Here we look at 20 point defects in crystals that contain tellurium. For each one, r2SCAN+rVV10 calculations in the unnamed plane-wave code gave the distance to the site's neighbours and change in volume per atom shown in the table.

| crystal | crystal structure | defect | mean distance to neighbours (Å) | change in volume (%) |
|---|---|---|---|---|
| LiGaTe2 | R3m | 25% Hg | 2.85 | 4.2 |
| WTe2 | P6_3/mmc | 25% Ti | 2.75 | 2.1 |
| HgTe | zinc blende | Sn-doped, cell of 32 atoms | 3.03 | 1.8 |
| Sb4Te3Se3 | C2/m | 16.7% Cl | 3.10 | 1.2 |
| WMoTe2S2 | P-6m2 | Br-doped, −1.6% biaxial strain in the (0001) plane, cell of 24 atoms | 2.66 | 1.0 |
| Hf2Te3Se | P3m1 | Sb-doped, cell of 24 atoms | 2.82 | 1.0 |
| CuAgHgSnTe4 | I-4 | Pd-doped, cell of 40 atoms | 2.60 | 0.3 |
| W2TeSe3 | Imm2 | Ta-doped, cell of 24 atoms | 2.57 | 0.3 |
| SnSb4Te7 | P-3m1 | Pb-doped, cell of 36 atoms | 3.21 | 0.0 |
| Ge4Sb2Te7 | R-3m | Cl-doped, cell of 52 atoms | 3.05 | −0.1 |
| GeSb2Te2Se2 | R3m | 5.56% As | 2.74 | −0.3 |
| As2Te3 | C2/m | Mg-doped, cell of 30 atoms | 2.92 | −0.6 |
| Te6Br2O11 | Cmcm | Cl-doped, cell of 38 atoms | 3.50 | −0.8 |
| WMo2Te4Se2 | P-6m2 | As-doped, cell of 36 atoms | 2.54 | −0.8 |
| MgZn2HgTe4 | P-4m2 | Cu-doped, cell of 32 atoms | 2.57 | −1.0 |
| ReMo3Te8 | Pmm2 | 6.25% Sb | 2.75 | −1.5 |
| Sb2Te3 | R-3m | Mn-doped, cell of 35 atoms | 2.92 | −1.7 |
| SiBi4Te7 | P-3m1 | 25% Pb | 3.19 | −2.1 |
| Bi4Sb2Te8S | C2/m | Mg-doped, cell of 30 atoms | 2.91 | −2.2 |
| GeSb2Te4 | R3m | P-doped, cell of 28 atoms | 2.64 | −2.9 |

The distance to the site's neighbours does not follow the change in volume per atom in any clear way here. Mean distance to the site's neighbours: 2.63 Å for the 4 crystals that contain tungsten, 2.92 Å for all others. The largest distance to the site's neighbours in the table belongs to Cl-doped Te6Br2O11 (3.50 Å), the smallest to As-doped WMo2Te4Se2 (2.54 Å).